The table below covers 10 crystals of four elements. Its columns give the mean nearest-neighbour distance, minimum optical phonon frequency and maximum zone-centre phonon frequency without LO shift. None of these values was measured. They come from PET-OMat-S calculations in UPET. No calculation is behind the mean atomic mass. You can read it off the formula.

| crystal | structure | mean atomic mass (u) | mean nearest-neighbour distance (Å) | min. optical phonon at Γ (cm⁻¹) | max. phonon at Γ, no LO shift (cm⁻¹) |
|---|---|---|---|---|---|
| SrHfSb2S2 | P4mm | 96 | 2.76 | −103.19 | 274 |
| CdW6SiSe6 | P-6 | 123 | 2.69 | −69.92 | 236 |
| ZrHf3Si2Ge2 | Pmm2 | 104 | 2.73 | −51.43 | 333 |
| Ga3SbTe5Se | Cm | 105 | 2.69 | −32.76 | 207 |
| TiTa2W2C5 | Imm2 | 84 | 2.19 | 13.77 | 653 |
| MnFe4Ni3Pt2 | P4mm | 84 | 2.55 | 54.91 | 266 |
| Ti4Co4NiRu | P4/mmm | 59 | 2.54 | 65.64 | 336 |
| Pd2PtRuSi4 | Pm | 78 | 2.44 | 77.81 | 399 |
| MnFeCoNi9 | P4mm | 58 | 2.48 | 110.72 | 283 |
| NiCuIrRu | F-43m | 104 | 2.57 | 139.81 | 205 |

- Crystals with a higher mean atomic mass tend to have a larger mean nearest-neighbour distance as well.
- Compare CdW6SiSe6 with SrHfSb2S2. The mean atomic mass is 123 u for CdW6SiSe6 and 96 u for SrHfSb2S2. By the tendency, you would expect the opposite of what we find: the mean nearest-neighbour distance of CdW6SiSe6 is smaller, 2.69 Å against 2.76 Å.
- Of all crystals here, SrHfSb2S2 has the largest mean nearest-neighbour distance: 2.76 Å. TiTa2W2C5 has the smallest mean nearest-neighbour distance: 2.19 Å.

A quick word on the phonon table. Negative entries are not real negative frequencies. They mark imaginary ones, and those show that this form of the structure is not stable.